### Table of mean nearest-neighbour distance and density for crystals of space group P4mm

The mean nearest-neighbour distance and density of 13 crystals of space group P4mm are listed below. They were computed with GPAW, using PBE. The mean atomic mass in the table was not calculated. It is taken from the formula.

```json
[
  {"crystal": "LuYAu2Bi4", "mean nearest-neighbour distance (Å)": 3.136, "density (g/cm³)": 11.80, "mean atomic mass (u)": 187},
  {"crystal": "GeSnTeSe", "mean nearest-neighbour distance (Å)": 2.801, "density (g/cm³)": 5.78, "mean atomic mass (u)": 99},
  {"crystal": "TaAlCoRu", "mean nearest-neighbour distance (Å)": 2.619, "density (g/cm³)": 10.83, "mean atomic mass (u)": 92},
  {"crystal": "Sr2SnSbP2", "mean nearest-neighbour distance (Å)": 2.677, "density (g/cm³)": 4.54, "mean atomic mass (u)": 80},
  {"crystal": "NiCu2Ag", "mean nearest-neighbour distance (Å)": 2.548, "density (g/cm³)": 9.27, "mean atomic mass (u)": 73},
  {"crystal": "Ta3SbS10", "mean nearest-neighbour distance (Å)": 2.335, "density (g/cm³)": 3.02, "mean atomic mass (u)": 70},
  {"crystal": "CeYCu4Si2Ge2", "mean nearest-neighbour distance (Å)": 2.542, "density (g/cm³)": 6.76, "mean atomic mass (u)": 68},
  {"crystal": "MnCr3GaSn", "mean nearest-neighbour distance (Å)": 2.512, "density (g/cm³)": 8.27, "mean atomic mass (u)": 67},
  {"crystal": "Ba2HfTiO6", "mean nearest-neighbour distance (Å)": 2.159, "density (g/cm³)": 6.99, "mean atomic mass (u)": 60},
  {"crystal": "Al3NiRhRu", "mean nearest-neighbour distance (Å)": 2.556, "density (g/cm³)": 7.23, "mean atomic mass (u)": 57},
  {"crystal": "Al2CuRu", "mean nearest-neighbour distance (Å)": 2.575, "density (g/cm³)": 6.70, "mean atomic mass (u)": 55},
  {"crystal": "Cu2SiAsP", "mean nearest-neighbour distance (Å)": 2.490, "density (g/cm³)": 5.23, "mean atomic mass (u)": 52},
  {"crystal": "LiBe2AgP2", "mean nearest-neighbour distance (Å)": 2.346, "density (g/cm³)": 3.89, "mean atomic mass (u)": 32}
]
```

Of all crystals in the table, LuYAu2Bi4 has the largest mean nearest-neighbour distance, at 3.136 Å. The smallest mean nearest-neighbour distance belongs to Ba2HfTiO6, at 2.159 Å. Crystals with a larger mean nearest-neighbour distance mostly have a higher mean atomic mass as well. There are exceptions. Compare Al2CuRu with Ta3SbS10. The mean nearest-neighbour distance is larger for Al2CuRu (2.575 Å) than for Ta3SbS10 (2.335 Å). Still, the mean atomic mass of Al2CuRu is lower, at 55 u against 70 u.

Densities from PBE are usually slightly too low. This is because the volumes are slightly larger than measured.